### Crystals that contain indium: band gap, mean nearest-neighbour distance and electronic permittivity

The band gap, mean nearest-neighbour distance and electronic permittivity given here for 6 crystals that contain indium are computed values. They come from r2SCAN calculations carried out with the unnamed plane-wave code. Unlike the other columns, the mean atomic mass is not computed. It is fixed by the composition.

```
crystal	mean atomic mass (u)	band gap (eV)	mean nearest-neighbour distance (Å)	electronic relative permittivity
YV2InO8 (I-4)	36.1	2.49	1.8195	4.961
Al2InN3 (P3m1)	35.1	1.59	1.9186	5.166
LuYIn2O6 (Imm2)	59.0	2.66	2.1274	4.191
YSc2InN4 (R3m)	43.7	1.13	2.2997	8.563
Al4GaInAs2P4 (C2)	47.2	1.76	2.4055	8.404
LiInS2 (I-42d)	46.5	2.71	2.4483	4.615
```

Of all crystals listed, LiInS2 has the largest band gap (2.71 eV). YSc2InN4 has the smallest band gap (1.13 eV). The band gap generally decreases with increasing electronic permittivity. This holds for most, though not necessarily all, of the crystals. The trend does not hold for Al4GaInAs2P4 and Al2InN3. Al4GaInAs2P4 has a higher electronic permittivity than Al2InN3 (8.404 and 5.166). Its band gap of 1.76 eV is still larger than the 1.59 eV of Al2InN3.